**Calculated ionisation energy and minimum direct gap for films with (100) faces**

Here are the ionisation energy and minimum direct gap for 11 films with (100) faces. All values were calculated with PBE+D3(BJ), using SIESTA. The crystal structures were relaxed beforehand with a different method, PBEsol.

```
crystal         crystal structure    film  ionisation energy (eV)  minimum direct gap (eV)
Sr2Li2TeC(100)             Pmn2_1   8.2 Å                    1.63                    0.458
Al2GaAs3(100)               I-4m2   6.0 Å                    5.12                    0.608
AlIn2Sb3(100)               I-4m2   9.1 Å                    4.50                    0.919
AlGa2As3(100)                Imm2   4.0 Å                    5.27                    1.916
Mg3TeSeS(100)                Imm2  10.7 Å                    5.44                    2.255
GeO2(100)                  rutile   6.6 Å                    8.34                    2.322
SiGeN2O(100)                 P2_1  14.4 Å                    6.74                    3.099
Cs3I2Br(100)                 Cmmm  15.7 Å                    4.55                    3.657
MgZn3S4(100)               Pmn2_1   3.8 Å                    6.22                    3.711
RbGeCl3(100)               P2_1/m  21.9 Å                    5.65                    3.754
BaLa2Cl8(100)                C2/m   8.4 Å                    7.22                    3.981
```

- BaLa2Cl8(100) has the largest minimum direct gap in the table, 3.981 eV, and Sr2Li2TeC(100) the smallest, 0.458 eV.
- Crystals with a higher ionisation energy mostly have a larger minimum direct gap as well.
- GeO2(100) and RbGeCl3(100) go against this. The ionisation energy of GeO2(100) is higher (8.34 eV against 5.65 eV), but its minimum direct gap is smaller than that of RbGeCl3(100) (2.322 eV against 3.754 eV).
- Mg3TeSeS(100) and Cs3I2Br(100) go against the tendency as well: Mg3TeSeS(100) has the higher ionisation energy (5.44 eV against 4.55 eV), yet its minimum direct gap of 2.255 eV is smaller than the 3.657 eV of Cs3I2Br(100).
- If you separate the 3 crystals that contain aluminium from the others, the mean minimum direct gap comes to 1.148 eV for them and 2.905 eV for the rest.
- Although AlIn2Sb3(100) and Cs3I2Br(100) are close in ionisation energy (4.50 eV against 4.55 eV), their minimum direct gaps are well apart, at 0.919 eV and 3.657 eV.